Calculations with PBEsol in Quantum ESPRESSO provided the minimum direct gaps for the 8 crystals of space group Fm-3m in the following table. Structural relaxation preceded the calculations and was done with PBE. Mean atomic masses were obtained from the formulas, not from the calculations.

| crystal | mean atomic mass (u) | minimum direct gap (eV) |
|---|---|---|
| Tl3PBr6 | 112.4 | 0.607 |
| Rb2HfCl6 | 62.5 | 4.091 |
| Cs2LiYCl6 | 57.4 | 4.855 |
| Rb2SnCl6 | 55.8 | 2.441 |
| Rb2TiCl6 | 47.9 | 2.160 |
| Sr2AlSbO6 | 42.0 | 1.805 |
| Sr2CaMoO6 | 40.7 | 2.074 |
| RbKMn2F6 | 34.8 | 2.649 |

Of all entries, Cs2LiYCl6 has the largest minimum direct gap (4.855 eV) and Tl3PBr6 the smallest (0.607 eV). The mean atomic mass and the minimum direct gap show no clear relation in this table. Split by whether they contain chlorine, the crystals give mean values of minimum direct gap of 3.387 eV for the 4 that do and 1.784 eV for those that do not.